### Crystals that contain scandium: computed effective hole mass and minimum direct gap

Below are the effective hole mass and minimum direct gap of 10 crystals that contain scandium. These were computed, not measured. We used rSCAN as run in GPAW. The geometries came from an earlier relaxation with PBEsol.

| crystal | structure | hole mass (mₑ) | minimum direct gap (eV) |
|---|---|---|---|
| ScAlGa2N4 | P-42m | 1.6 | 3.491 |
| ScGaAs2 | P3m1 | 0.2 | 1.290 |
| ScGaSb2 | P3m1 | 0.2 | 0.817 |
| ScGaP2 | P3m1 | 0.3 | 1.757 |
| Sc2H2C | I-4m2 | 0.6 | 1.731 |
| Sc2GaInO6 | R3 | 1.5 | 4.077 |
| YScN2 | P3m1 | 0.5 | 2.193 |
| ScInN2 | R3m | 0.9 | 1.715 |
| NaScSe2 | R-3m | 0.4 | 2.287 |
| ScGaN2 | R3m | 0.8 | 2.829 |

The minimum direct gap was largest for Sc2GaInO6 (4.077 eV) and smallest for ScGaSb2 (0.817 eV). We saw a tendency in the table. Where the effective hole mass was larger, the minimum direct gap was mostly larger too. ScInN2 went against this. Its effective hole mass was larger than that of NaScSe2 (0.9 mₑ against 0.4 mₑ). Yet its minimum direct gap was smaller: 1.715 eV against 2.287 eV. Consider ScGaP2 1.757 eV, ScGaAs2 1.290 eV, ScGaSb2 0.817 eV. Only one element changed, moving down a group. The minimum direct gap decreased every time.